### Tantalum-doped crystals, with calculated distance to the site's neighbours and change in volume per atom

The table listed the distance to the site's neighbours and change in volume per atom of 8 tantalum-doped crystals, calculated with SevenNet-l3i5 in SevenNet 0.13.0.

```
crystal	crystal structure	defect	mean distance to neighbours (Å)	change in volume (%)
SiGe	Pmma	Ta-doped, cell of 32 atoms	2.53	1.405
Ti2Rh	I4/mmm	Ta-doped, cell of 27 atoms	2.92	0.530
TiSnO4	I-4m2	Ta-doped, cell of 30 atoms	1.99	-0.146
Nb3W	Fm-3m	Ta-doped, cell of 32 atoms	2.87	0.617
TiC	rock salt	Ta-doped, cell of 32 atoms	2.19	0.904
CuInS2	I-42d	Ta-doped, cell of 32 atoms	2.37	2.716
SrZrO3	cubic perovskite	Ta-doped, cell of 40 atoms	2.02	-0.913
ThPbI5Br	Cc	Ta-doped, cell of 32 atoms	2.77	-2.849
```

The largest distance to the site's neighbours was calculated for Ta-doped Ti2Rh, at 2.92 Å, and the smallest distance to the site's neighbours for Ta-doped TiSnO4, at 1.99 Å. In these data, the distance to the site's neighbours did not follow the change in volume per atom in any recognisable way.